Listed below are 7 crystals of space group P4/mmm with their elastic constant C11, mean nearest-neighbour distance, lattice parameter c and elastic constant C12, each worked out in the unnamed plane-wave code with PBE+D3(BJ).

| crystal | C11 (GPa) | mean nearest-neighbour distance (Å) | c (Å) | C12 (GPa) |
|---|---|---|---|---|
| GaAgO2 | 267 | 2.08 | 3.5811 | 164.59 |
| ScAgO2 | 329 | 2.17 | 3.4501 | 138.99 |
| Sr2ZrHfO6 | 283 | 2.24 | 4.1383 | 128.39 |
| CuCl2 | 142 | 2.25 | 3.7332 | 48.30 |
| Ba2ZrHfO6 | 286 | 2.27 | 4.1929 | 109.64 |
| CuBr2 | 116 | 2.40 | 3.8668 | 40.19 |
| CuI2 | 89 | 2.59 | 4.1684 | 36.92 |

Looking down the elastic constant C12 column, the largest value belongs to GaAgO2 (164.59 GPa) and the smallest to CuI2 (36.92 GPa). The mean nearest-neighbour distance and the elastic constant C12 mostly pull in opposite directions here: a larger mean nearest-neighbour distance usually comes with a lower elastic constant C12.

Ba2ZrHfO6 goes against this: its mean nearest-neighbour distance is larger than that of CuCl2 (2.27 Å against 2.25 Å), yet its elastic constant C12 is higher (109.64 GPa against 48.30 GPa). The mean nearest-neighbour distance of Sr2ZrHfO6, 2.24 Å, is very close to that of CuCl2, 2.25 Å. Their elastic constant C12 is not: 128.39 GPa for Sr2ZrHfO6 and 48.30 GPa for CuCl2. CuCl2 48.30 GPa, CuBr2 40.19 GPa, CuI2 36.92 GPa: along this series, where one element moves down its group, the elastic constant C12 falls at every step. Taking the 4 crystals that contain oxygen on their own, their elastic constant C12 averages 135.40 GPa. For the remaining crystals the mean is 41.80 GPa.